Table of density of states near the Fermi level and Fermi velocity for crystals of space group P4/mmm

Listed are 10 crystals of space group P4/mmm with their density of states near the Fermi level and Fermi velocity, as calculated in VASP 6.6.1 with rSCAN. Before these calculations, the structures had been relaxed with PBEsol. Mean atomic masses were taken from the formulas and were not a result of the calculations.

```
crystal  DOS within 0.2 eV of the Fermi level (states/eV per atom)  mean atomic mass (u)  mean Fermi velocity (×10⁵ m/s)
TiAl3                                                        0.693                    32                            4.08
NbInNi2                                                      0.635                    81                            3.50
NaSn                                                         0.428                    71                           10.06
LuPtSn2                                                      0.421                   152                            7.48
HgSiSb2                                                      0.400                   118                            9.69
Ga2Ru                                                        0.338                    80                            9.03
NaAs                                                         0.315                    49                           10.82
Ga2Cu                                                        0.311                    68                           11.37
Al3Cu                                                        0.279                    36                           10.78
AlCuAg2                                                      0.269                    77                           11.63
```

In most pairs of crystals, the one with the higher density of states near the Fermi level had the lower Fermi velocity. NaSn and Ga2Ru did not fit the tendency. NaSn had the higher density of states near the Fermi level, 0.428 states/eV per atom against 0.338 states/eV per atom, and still the higher Fermi velocity, 10.06 ×10⁵ m/s against 9.03 ×10⁵ m/s. The density of states near the Fermi level ranged from 0.269 states/eV per atom for AlCuAg2 to 0.693 states/eV per atom for TiAl3.